## Table of calculated maximum gap near the Fermi level and maximum atomic spin moment: point defects in crystals that contain gallium

This memo collects calculated maximum gap near the Fermi level and maximum atomic spin moment for 14 point defects in crystals that contain gallium. The calculations were run with PBE in ABINIT 10.8.3.

```
crystal     crystal structure                                            defect  max. gap near the Fermi level (eV)  max. spin moment of an atom (μB)
Al2GaN3                Cmc2_1  N-on-Al antisite (site 2 of 2), cell of 24 atoms                                 0.4                              0.22
Al2Ga3InN6                 Cm                  N interstitial, cell of 25 atoms                                 0.6                              0.50
GaN                  wurtzite                  N interstitial, cell of 37 atoms                                 0.7                              0.40
AlGa4P5                    Cm                  P interstitial, cell of 31 atoms                                 0.7                              0.09
AlGaAg2O4               P-3m1                        Zn-doped, cell of 32 atoms                                 0.8                              0.07
Al3GaP4                 P-43m                       P vacancy, cell of 31 atoms                                 1.0                              0.12
GaInO3                    R32                      In vacancy, cell of 39 atoms                                 1.1                              0.50
AlGa2InO6                  R3                        Pb-doped, cell of 40 atoms                                 1.3                              0.20
AlGa2N3                  P3m1         N vacancy (site 5 of 6), cell of 35 atoms                                 2.3                              0.08
GaAl3N4                Pmc2_1                  H interstitial, cell of 33 atoms                                 2.6                              0.15
Al2GaInO6                  R3                      In vacancy, cell of 39 atoms                                 2.7                              0.49
ScAlGa2O6                  R3                      Sc vacancy, cell of 39 atoms                                 2.9                              0.40
Mg2Al3GaO8               C2/m        Al vacancy (4-fold site), cell of 27 atoms                                 3.0                              0.79
Al3GaO6                    R3                        Ge-doped, cell of 40 atoms                                 3.1                              0.31
```

The maximum atomic spin moment does not follow the maximum gap near the Fermi level in any clear way across this set. At the upper end of the maximum atomic spin moment values is the Al vacancy in Mg2Al3GaO8, with 0.79 μB. At the lower end is Zn-doped AlGaAg2O4, with 0.07 μB.